Computed maximum zone-centre phonon frequency without LO shift, minimum optical phonon frequency and volume per atom of crystals that contain tungsten

Calculations with SevenNet-0 in SevenNet 0.13.0 gave the maximum zone-centre phonon frequency without LO shift, minimum optical phonon frequency and volume per atom for 14 crystals that contain tungsten, which are tabulated below. The column for mean atomic mass followed from the composition alone and did not depend on the calculations.

| crystal | max. phonon at Γ, no LO shift (cm⁻¹) | mean atomic mass (u) | min. optical phonon at Γ (cm⁻¹) | volume per atom (Å³) |
|---|---|---|---|---|
| TiTaW2 (P2/m) | 234.44 | 149 | 62.5 | 16.630 |
| WSn2 (P6_422) | 179.93 | 140 | -85.8 | 19.995 |
| Co2W (cubic Laves) | 402.32 | 101 | -96.4 | 12.171 |
| PtW3Si5 (Imm2) | 324.54 | 99 | 67.7 | 14.155 |
| CdWPb2O6 (Imm2) | 789.95 | 81 | -84.5 | 15.611 |
| Hf2VWC4 (C2/m) | 675.12 | 80 | 65.6 | 11.080 |
| Ta2WSi6 (C222) | 375.56 | 79 | 71.7 | 14.334 |
| AlW2N3 (P-6m2) | 651.47 | 73 | -25.9 | 9.918 |
| ZrWO5 (Amm2) | 866.86 | 51 | -95.9 | 14.943 |
| WMoO6 (Pmm2) | 845.14 | 47 | -189.4 | 14.525 |
| W2SO9 (Cmmm) | 947.45 | 45 | -788.6 | 13.656 |
| VWO5 (Amm2) | 742.27 | 45 | -406.6 | 13.270 |
| RuWMoO9 (P4mm) | 967.18 | 44 | -191.9 | 14.256 |
| NbWMoO9 (P4mm) | 887.88 | 43 | -225.4 | 14.970 |

We found no systematic connection between the mean atomic mass and the volume per atom here. Phonon frequencies were tabulated with imaginary values shown as negative. A negative value was read as evidence that the structure was unstable in this form.